We calculated the maximum atomic spin moment and mean nearest-neighbour distance of 13 films with (11-20) faces with PBE, using Quantum ESPRESSO. The results are summarized in the table.

```
crystal         crystal structure   film  max. spin moment of an atom (μB)  mean nearest-neighbour distance (Å)
CrSi(11-20)              P6_3/mmc  4.2 Å                             2.090                                 2.34
FePd(11-20)                  R-3m  9.5 Å                             3.052                                 2.58
CrAgS2(11-20)                 R3m  3.5 Å                             2.629                                 2.32
FeNi(11-20)                  R-3m  6.3 Å                             2.975                                 2.44
MnCoGe(11-20)            P6_3/mmc  6.1 Å                             3.062                                 2.44
NiPd(11-20)               WC type  8.1 Å                             0.965                                 2.47
VMnBi2(11-20)               P-3m1  4.2 Å                             3.923                                 2.81
TiIn(11-20)               WC type  4.6 Å                             0.699                                 2.77
NaCrSeS(11-20)                R3m  7.4 Å                             2.743                                 2.47
CdNiSe2(11-20)                R3m  4.1 Å                             0.447                                 2.35
CoNiRu(11-20)                P3m1  6.5 Å                             1.907                                 2.42
CoPd(11-20)                  R-3m  8.0 Å                             2.107                                 2.51
CoRh(11-20)                  R-3m  7.9 Å                             2.066                                 2.48
```

Of all entries, CdNiSe2(11-20) shows the smallest maximum atomic spin moment, 0.447 μB, while VMnBi2(11-20) shows the largest, 3.923 μB. Across these entries, the maximum atomic spin moment and the mean nearest-neighbour distance vary without an evident pattern between them. Taking only the 4 crystals that contain nickel, the maximum atomic spin moment averages 1.574 μB. The remaining crystals average 2.486 μB.